**A computational survey of minimum direct gaps in crystals that contain antimony**

We report the minimum direct gaps of 9 crystals that contain antimony, calculated at the HSE06 level with PySCF 2.15.1. The crystal structures had previously been relaxed with PBE+D3(BJ). Values of the mean atomic mass are derived from the formula rather than from the calculations.

```
crystal	structure	minimum direct gap (eV)	mean atomic mass (u)
VSbC2	P6_3mc	1.2	49.18
SbI3	P-31m	2.2	125.62
Sb2S3	R-3m	0.6	67.94
Sb3AsSe3	R3m	1.7	96.73
Sb2TeSe2	R-3m	0.4	105.81
In2SbI	P6_3mc	1.2	119.58
BiSbTe2Se	R3m	0.2	132.98
Sb2Te2ICl	P3m1	1.0	110.18
BiSbTeSe2	R3m	0.7	123.26
```

The largest minimum direct gap in the table belongs to SbI3 (2.2 eV), and the smallest to BiSbTe2Se (0.2 eV). Comparison of the minimum direct gap with the mean atomic mass reveals no consistent trend across these crystals. The 4 crystals that contain tellurium have a mean minimum direct gap of 0.6 eV, compared with 1.4 eV for the remainder.